### Formation energy, density and mean nearest-neighbour distance for crystals that contain phosphorus

Listed: 12 crystals that contain phosphorus, with their formation energy, density and mean nearest-neighbour distance from PBEsol calculations in VASP 6.6.1.

| crystal | structure | formation energy (eV/atom) | density (g/cm³) | mean nearest-neighbour distance (Å) |
|---|---|---|---|---|
| LaP | rock salt | -1.5611 | 5.288 | 2.988 |
| PbP | P4/mmm | 0.5768 | 8.134 | 2.847 |
| CaAgP | P-62m | -0.8089 | 5.171 | 2.721 |
| Mg3SbP | Cmme | -0.3530 | 3.083 | 2.623 |
| Al2Sb5As5P2 | R3m | 0.0866 | 4.492 | 2.580 |
| Nb4AsP3 | Cc | -1.0070 | 7.028 | 2.526 |
| Ga3Sb3As4P2 | Cm | -0.0607 | 5.528 | 2.485 |
| Al4In2As3P3 | P3m1 | -0.3624 | 3.903 | 2.446 |
| TaNb2P3 | Cmmm | -0.6469 | 8.005 | 2.436 |
| Zn3P2 | Pn-3m | 0.0127 | 4.828 | 2.434 |
| Ga7Sb3P4 | R3m | -0.2030 | 4.920 | 2.424 |
| Ba3P2S8 | P-3m1 | -1.3222 | 3.796 | 2.281 |

Of all entries, PbP has the highest formation energy and LaP the lowest: 0.5768 eV/atom and -1.5611 eV/atom. Sorting by density gives no clear order in the formation energy.